## Results for crystals of space group P3m1: lattice thermal conductivity at 300 K, Young's modulus and transverse speed of sound

For 11 crystals of space group P3m1, the lattice thermal conductivity at 300 K, Young's modulus and transverse speed of sound were calculated in the unnamed plane-wave code at the PBEsol level and are listed in the table.

| crystal | lattice thermal conductivity at 300 K (W/(m K)) | Young's modulus (GPa) | transverse speed of sound (km/s) |
|---|---|---|---|
| ScAl5N6 | 99 | 226.56 | 5.14 |
| Si7Ge5 | 45 | 141.00 | 3.97 |
| Al6SbP5 | 24 | 103.02 | 3.79 |
| AlGa5As2P4 | 23 | 115.13 | 3.31 |
| Ga6SbP5 | 22 | 106.54 | 3.06 |
| AlGaInSb3 | 12 | 65.10 | 2.22 |
| In6SbP5 | 11 | 71.55 | 2.35 |
| AlIn5As2P4 | 11 | 75.48 | 2.50 |
| In6SbAs4P | 10 | 63.97 | 2.11 |
| MgZn3Te2Se2 | 6 | 53.75 | 2.01 |
| InCuSe2 | 5 | 50.49 | 1.79 |

There is a general tendency for the transverse speed of sound to be higher in crystals where the lattice thermal conductivity at 300 K is higher. AlGaInSb3 and AlIn5As2P4 break the pattern. AlGaInSb3 has the higher lattice thermal conductivity at 300 K, 12 W/(m K) to 11 W/(m K), but its transverse speed of sound is lower, 2.22 km/s to 2.50 km/s. ScAl5N6 has the highest lattice thermal conductivity at 300 K, at 99 W/(m K). InCuSe2 has the lowest, at 5 W/(m K).